**Computed band gap and mean nearest-neighbour distance for crystals that contain oxygen**

For 15 crystals that contain oxygen, the band gap and mean nearest-neighbour distance were calculated with r2SCAN+D3(BJ)-ATM using the unnamed plane-wave code and are given below. The mean atomic mass is not a calculated result but follows from the chemical formula.

| crystal | structure | mean atomic mass (u) | band gap (eV) | mean nearest-neighbour distance (Å) |
|---|---|---|---|---|
| Ba2ZrHfO6 | P4/mmm | 64.0 | 3.9 | 2.2606 |
| Sr2HfNbO6 | P4/mmm | 54.3 | 0.0 | 2.1941 |
| Ba2ZrTiO6 | P4/mmm | 51.0 | 2.7 | 2.1808 |
| Bi2O3 | Fdd2 | 93.2 | 2.3 | 2.1546 |
| Ba2TiSnO6 | Amm2 | 53.7 | 2.9 | 2.1232 |
| Sr2CaRu3O9 | P4/mmm | 44.2 | 0.0 | 2.1129 |
| YTaO4 | P2_1 | 55.6 | 3.6 | 2.0338 |
| La3YAl4O12 | Im-3m | 40.3 | 3.9 | 2.0310 |
| HfZnO3 | R-3 | 58.4 | 4.6 | 2.0292 |
| TiSn3O8 | C222 | 44.3 | 3.4 | 1.9971 |
| CaCu2O3 | Pmmn | 35.9 | 0.0 | 1.9246 |
| NbSbO4 | P2_1/c | 46.4 | 2.5 | 1.9163 |
| V2O5 | C2/m | 26.0 | 1.6 | 1.7935 |
| TiSi3O8 | I-42d | 21.7 | 4.7 | 1.6229 |
| CO2 | P3_121 | 14.7 | 7.0 | 1.3894 |

Ba2ZrHfO6 has the largest mean nearest-neighbour distance in the table at 2.2606 Å, while CO2 has the smallest at 1.3894 Å. In most cases, the mean nearest-neighbour distance is larger where the mean atomic mass is higher.

HfZnO3 departs from this trend: its mean atomic mass of 58.4 u exceeds the 51.0 u of Ba2ZrTiO6, yet its mean nearest-neighbour distance of 2.0292 Å is smaller than the 2.1808 Å of Ba2ZrTiO6. Likewise, NbSbO4 combines a higher mean atomic mass than La3YAl4O12 (46.4 u vs. 40.3 u) with a smaller mean nearest-neighbour distance (1.9163 Å vs. 2.0310 Å).